**Computed volume per atom, linear thermal expansion coefficient at 300 K, heat capacity at 300 K and estimated Vickers hardness for crystals that contain arsenic**

For 9 crystals that contain arsenic, the volume per atom, linear thermal expansion coefficient at 300 K, heat capacity at 300 K and estimated Vickers hardness given below were calculated with PET-OMAD-S in UPET 0.3.1.

```
crystal     structure  volume per atom (Å³)  linear thermal expansion at 300 K (×10⁻⁶/K)  isobaric heat capacity at 300 K (J/(K·mol of atoms))  estimated Vickers hardness (GPa)
B3SbAsP            Cm                 14.10                                          3.3                                                  17.2                              14.8
GaB2SbAs2       I-4m2                 17.83                                          5.1                                                  20.4                               9.0
Al3AsP2          P3m1                 21.24                                          3.0                                                  21.2                               6.0
GaAlAs2         I-42d                 22.84                                          4.4                                                  22.8                               5.6
Al2GaSbAs2      I-4m2                 24.84                                          4.0                                                  22.8                               4.9
AlGa2InAs4      P-42m                 24.10                                          4.9                                                  23.3                               4.9
In4AsP3         P-4m2                 26.09                                          4.5                                                  23.0                               4.5
AlIn3As4        P-4m2                 26.81                                          6.4                                                  23.5                               3.9
In2SbAs          P3m1                 31.38                                          4.3                                                  24.1                               3.0
```

The volume per atom ranges from 14.10 Å³ for B3SbAsP to 31.38 Å³ for In2SbAs. Crystals with a higher estimated Vickers hardness tend to have a smaller volume per atom. Of the crystals listed, 4 contain indium. Their volume per atom averages 27.09 Å³, that of the others 20.17 Å³.